Density and longitudinal speed of sound across crystals that contain sulfur

Here are 8 crystals that contain sulfur with their density and longitudinal speed of sound. The values come from PBEsol calculations run in VASP.

```
crystal     structure  density (g/cm³)  longitudinal speed of sound (km/s)
Zn3CdSeS3         R3m              4.7                                 4.8
BeAg2GeS4       I-42m              4.6                                 4.9
CuInS2          I-42d              4.8                                 4.8
CdZnS2          P-4m2              4.6                                 4.7
CsAu3S2         P-3m1              7.6                                 1.6
NbCu3Se3S         R3m              5.4                                 3.8
CdPb3Se2S2     I4/mmm              7.7                                 3.6
Cd2SeS           R-3m              6.6                                 4.3
```

Compare CsAu3S2 (density 7.6 g/cm³, longitudinal speed of sound 1.6 km/s) with CdPb3Se2S2 (density 7.7 g/cm³, longitudinal speed of sound 3.6 km/s): close in the first, clearly apart in the second. As a rule, a higher density goes along with a lower longitudinal speed of sound in this table, though it doesn't hold for every pair. Zn3CdSeS3 doesn't fit that tendency. Its density is higher than that of CdZnS2 (4.7 g/cm³ against 4.6 g/cm³), yet its longitudinal speed of sound is higher (4.8 km/s against 4.7 km/s).